**Crystals that contain lithium compared by lattice thermal conductivity at 300 K, volume per atom and density**

Below are 11 crystals that contain lithium. For each, lattice thermal conductivity at 300 K, volume per atom and density were computed with PET-MAD-S 1.6 in UPET.

```
crystal                lattice thermal conductivity at 300 K (W/(m K))  volume per atom (Å³)  density (g/cm³)
LiZnAs (half-Heusler)                                                6                17.138              4.8
LiAlO2 (R-3m)                                                       25                 7.950              3.4
Li2SnN2 (P-3m1)                                                     12                 9.942              5.4
KLiSe (P4/nmm)                                                       4                24.435              2.8
LiBO2 (I-42d)                                                       32                 7.123              2.9
LiCoO2 (R-3m)                                                       24                 7.994              5.1
Li8PbO6 (R-3)                                                        4                 9.175              4.3
LiZnN (half-Heusler)                                                16                 9.634              5.0
LiZnP (half-Heusler)                                                 9                15.512              3.7
LiGeBO4 (I-4)                                                       20                 9.978              3.7
Li2HfN2 (P-3m1)                                                     13                 9.859              7.4
```

Sort the rows by lattice thermal conductivity at 300 K, and the volume per atom mostly falls. LiGeBO4 breaks the tendency. With 20 W/(m K), its lattice thermal conductivity at 300 K is higher than the 4 W/(m K) of Li8PbO6. Its volume per atom of 9.978 Å³ is larger than the 9.175 Å³ of Li8PbO6. The crystals that contain oxygen, 5 of them, have a mean lattice thermal conductivity at 300 K of 21 W/(m K). For those that do not, it is 10 W/(m K). Replacing one element by the next in its group gives LiZnN 16 W/(m K), LiZnP 9 W/(m K), LiZnAs 6 W/(m K). The lattice thermal conductivity at 300 K decreases each time.